Calculated with BLYP in SIESTA 5.4.2, the maximum gap near the Fermi level and maximum atomic spin moment of 7 point defects in crystals that contain fluorine are set out below. The structures used had previously been relaxed with PBEsol.

```
crystal,crystal structure,defect,max. gap near the Fermi level (eV),max. spin moment of an atom (μB)
PdF4,I4_1md,"Co-doped, cell of 30 atoms",0.337,0.654
NiF2,P4_2/mnm,"Li-doped, cell of 24 atoms",0.732,1.793
NiPtF6,R-3,"Ni vacancy, cell of 31 atoms",0.898,1.669
CrF3,R-3c,"Cr interstitial, cell of 33 atoms",0.903,3.688
Li2MnF5,C2/c,"Pt-doped, cell of 32 atoms",0.975,3.546
BaAlBO3F2,P-62c,"K-doped, cell of 48 atoms",6.582,0.065
AlF3,ReO3 type,"F interstitial, cell of 33 atoms",7.263,0.791
```

Judged from this table, maximum atomic spin moment and maximum gap near the Fermi level are not related in any obvious manner. Of the crystals listed, the F interstitial in AlF3 has the largest maximum gap near the Fermi level (7.263 eV) and Co-doped PdF4 the smallest maximum gap near the Fermi level (0.337 eV).